**Films with (110) faces: mean nearest-neighbour distance and work function**

Values of mean nearest-neighbour distance and work function for 15 films with (110) faces are given below. They were computed with GPAW using PBEsol.

\begin{tabular}{lrrrr}
\hline
crystal & crystal structure & film & mean nearest-neighbour distance (Å) & work function (eV) \\
\hline
ScAg(110) & CsCl type & 12.0 Å & 2.86 & 3.67 \\
NaScCdHg(110) & P4mm & 9.8 Å & 2.94 & 3.45 \\
Al(110) & – & 7 Å, Al at the surface & 2.77 & 4.02 \\
Al3CoNi2(110) & P4/mmm & 8.0 Å & 2.42 & 4.85 \\
Mo(110) & bcc & 11.1 Å & 2.64 & 4.62 \\
FeCoPd(110) & I4mm & 5.8 Å & 2.42 & 4.87 \\
TiMoSi4(110) & F222 & 6.1 Å & 2.45 & 4.32 \\
Li3Cd(110) & Fm-3m & 7.0 Å & 2.76 & 3.49 \\
TiVGe4(110) & F222 & 4.2 Å & 2.56 & 4.53 \\
Al3InCu2(110) & Fmm2 & 4.3 Å & 2.51 & 4.52 \\
TiAl2Cu(110) & P4/mmm & 4.0 Å & 2.56 & 4.08 \\
In2Au(110) & antifluorite & 4.6 Å & 2.82 & 4.32 \\
Ta2Fe(110) & – & 14 Å, Fe at the surface & 2.60 & 4.15 \\
MnGa(110) & P4/mmm & 7.6 Å & 2.58 & 4.55 \\
NiCu3(110) & Pmmm & 4.1 Å & 2.44 & 5.05 \\
\hline
\end{tabular}

Among the crystals listed, work function is largest for NiCu3(110) and smallest for NaScCdHg(110), with 5.05 eV and 3.45 eV respectively. A larger work function mostly goes with a smaller mean nearest-neighbour distance. One exception: work function is 4.62 eV for Mo(110) and 4.32 eV for TiMoSi4(110), while mean nearest-neighbour distance is 2.64 Å for Mo(110) and 2.45 Å for TiMoSi4(110), so the mean nearest-neighbour distance of Mo(110) is larger despite its larger work function.